# Distance to the site's neighbours, change in volume per atom and maximum gap near the Fermi level calculated for point defects in crystals that contain boron

The values in the table were obtained from PBE+D3(BJ) calculations in VASP 6.6.1 and cover the distance to the site's neighbours, change in volume per atom and maximum gap near the Fermi level of 6 point defects in crystals that contain boron.

| crystal | crystal structure | defect | mean distance to neighbours (Å) | change in volume (%) | max. gap near the Fermi level (eV) |
|---|---|---|---|---|---|
| GaB3P2N2 | Cm | S-doped, cell of 32 atoms | 1.9021 | 0.073 | 0.455 |
| AlBN2 | Cm | Mg-doped, cell of 36 atoms | 2.0122 | 0.711 | 2.840 |
| AlBPN | P-6m2 | 8.33% Ti, +1.5% biaxial strain in the (0001) plane | 1.8998 | -2.200 | 0.624 |
| ScB3N4 | Imm2 | 8.33% Si | 1.6941 | -0.906 | 0.347 |
| B3PN2 | R32 | O-doped, cell of 36 atoms | 1.4744 | -0.396 | 1.358 |
| BN | I-4m2 | 6.25% Si, −2% biaxial strain in the (001) plane | 1.6895 | 2.243 | 3.749 |

Of the crystals in the table, BN with 6.25% Si had the largest maximum gap near the Fermi level, at 3.749 eV, and ScB3N4 with 8.33% Si the smallest maximum gap near the Fermi level, at 0.347 eV. The maximum gap near the Fermi level and the change in volume per atom mostly rose together: crystals with a larger maximum gap near the Fermi level generally showed a larger change in volume per atom. The tendency did not hold for AlBPN with 8.33% Ti and S-doped GaB3P2N2. Although the maximum gap near the Fermi level of AlBPN with 8.33% Ti was larger (0.624 eV, compared with 0.455 eV), its change in volume per atom came out smaller (-2.200 %, compared with 0.073 %). A mean maximum gap near the Fermi level of 0.812 eV was found for the 3 crystals that contain phosphorus, and one of 2.312 eV for all others.